## Films with (11-20) faces that contain sulfur: electron affinity, ionisation energy and minimum direct gap

The electron affinity, ionisation energy and minimum direct gap shown for the following 12 films with (11-20) faces that contain sulfur were obtained by calculation, with HSE06 as the method and VASP as the code. These calculations start from structures that had already been relaxed with PBE.

```
crystal          crystal structure    film  electron affinity (eV)  ionisation energy (eV)  minimum direct gap (eV)
LaCuSO(11-20)                P-6m2   6.0 Å                   1.603                   4.383                    3.459
SnPbSeS(11-20)                 R3m   6.4 Å                   3.801                   4.647                    1.247
Sn2SeS(11-20)                 R-3m   8.4 Å                   3.556                   5.016                    1.559
SnPbTeS(11-20)                 R3m   4.4 Å                   3.269                   5.104                    1.941
Pb3TeSeS(11-20)               P3m1   8.9 Å                   3.430                   5.182                    1.829
Pb3SeS2(11-20)               P-3m1   4.3 Å                   2.908                   5.282                    2.532
NaBiS2(11-20)                 R-3m   8.1 Å                   2.757                   5.345                    2.755
Cd2SeS(11-20)                  R3m   6.4 Å                   3.846                   6.361                    2.514
Zn2SeS(11-20)                 P3m1   5.9 Å                   3.193                   6.723                    3.530
Mg2SeS(11-20)                 P3m1  10.3 Å                   2.999                   6.894                    3.898
ZnS(11-20)                     R3m   3.8 Å                   2.804                   6.971                    4.167
Mg5Se2S3(11-20)                R3m   8.2 Å                   3.001                   6.976                    3.982
```

On the whole, the minimum direct gap and the electron affinity move in opposite directions: a larger minimum direct gap mostly goes with a smaller electron affinity. One exception is Mg5Se2S3(11-20). Its minimum direct gap of 3.982 eV is larger than the 2.755 eV of NaBiS2(11-20), but its electron affinity, 3.001 eV, is larger than that of NaBiS2(11-20), 2.757 eV. The largest electron affinity in the table belongs to Cd2SeS(11-20), at 3.846 eV, and the smallest to LaCuSO(11-20), at 1.603 eV. The mean electron affinity is 3.342 eV among the 8 crystals that contain selenium and 2.608 eV among those that do not.